## Calculated maximum gap near the Fermi level and maximum atomic spin moment of point defects in crystals that contain oxygen

This entry collects the maximum gap near the Fermi level and maximum atomic spin moment of 11 point defects in crystals that contain oxygen. The values are results of MS2 calculations performed with VASP. All structures used here were first relaxed with r2SCAN.

\begin{tabular}{lrrrr}
\hline
crystal & crystal structure & defect & max. gap near the Fermi level (eV) & max. spin moment of an atom (μB) \\
\hline
Mg2GeO4 & spinel & Mg vacancy, cell of 27 atoms & 2.772 & 0.346 \\
Na2PHO4 & P2\_1 & Cl-doped, cell of 32 atoms & 1.657 & 0.262 \\
Ba2H3NO6 & P-62m & La-doped, cell of 24 atoms & 3.180 & 0.267 \\
CrGaO3 & R3c & Ga-on-Cr antisite, cell of 40 atoms & 2.591 & 2.846 \\
CrBO3 & R-3c & P-doped, cell of 40 atoms & 1.745 & 2.865 \\
ScAl2InO6 & R3 & Al vacancy (site 2 of 2), cell of 39 atoms & 2.777 & 0.509 \\
NbInO4 & P2/c & W-doped, cell of 24 atoms & 3.144 & 0.593 \\
CaSeO4 & I4\_1/a & Ca vacancy, cell of 23 atoms & 3.623 & 0.332 \\
CdHClO & P6\_3mc & S-doped, cell of 32 atoms & 1.751 & 0.441 \\
NbSbO4 & Pna2\_1 & 25\% Sn & 1.214 & 0.402 \\
Na4SeSO8 & F222 & Na interstitial, cell of 29 atoms & 1.796 & 0.289 \\
\hline
\end{tabular}

The maximum gap near the Fermi level ranges from 1.214 eV for NbSbO4 with 25% Sn to 3.623 eV for the Ca vacancy in CaSeO4. No clear relation between the maximum gap near the Fermi level and the maximum atomic spin moment can be discerned in this table. P-doped CrBO3 and S-doped CdHClO have nearly the same maximum gap near the Fermi level (1.745 eV and 1.751 eV) but clearly different values of maximum atomic spin moment (2.865 μB and 0.441 μB).